This table collects the density of states near the Fermi level and Fermi velocity of 9 crystals of three elements. The values come from LDA calculations carried out in SIESTA. All structures had been relaxed with PBE before these calculations. Mean atomic masses are taken from the formulas, not from the calculations.

```
crystal  structure  DOS within 0.2 eV of the Fermi level (states/eV per atom)  mean Fermi velocity (×10⁵ m/s)  mean atomic mass (u)
FeNiPt2     P4/mmm                                                      1.193                            3.23                126.17
NbWMo         Fmm2                                                      0.497                            7.89                124.23
TaNbRu2     I4/mmm                                                      1.099                            4.08                119.00
NiPtRu2       Cmmm                                                      1.611                            3.33                113.98
Co2PdPt       Pmmm                                                      1.312                            2.82                104.84
TaWC2       P4/mmm                                                      0.408                            8.13                 97.20
HfNbC2        R-3m                                                      0.322                            6.29                 73.85
NiCu2Ag      P-3m1                                                      0.579                            5.07                 73.41
VCrH            Cm                                                      0.620                            2.75                 34.65
```

Where the density of states near the Fermi level is higher, the Fermi velocity is mostly lower. NiPtRu2 and VCrH depart from this. NiPtRu2 has the higher density of states near the Fermi level (1.611 states/eV per atom against 0.620 states/eV per atom), yet its Fermi velocity is higher (3.33 ×10⁵ m/s against 2.75 ×10⁵ m/s). Averaged over the 3 crystals that contain platinum, the Fermi velocity is 3.13 ×10⁵ m/s. The remaining crystals average 5.70 ×10⁵ m/s. At the two ends of the range in Fermi velocity stand TaWC2, with 8.13 ×10⁵ m/s, and VCrH, with 2.75 ×10⁵ m/s.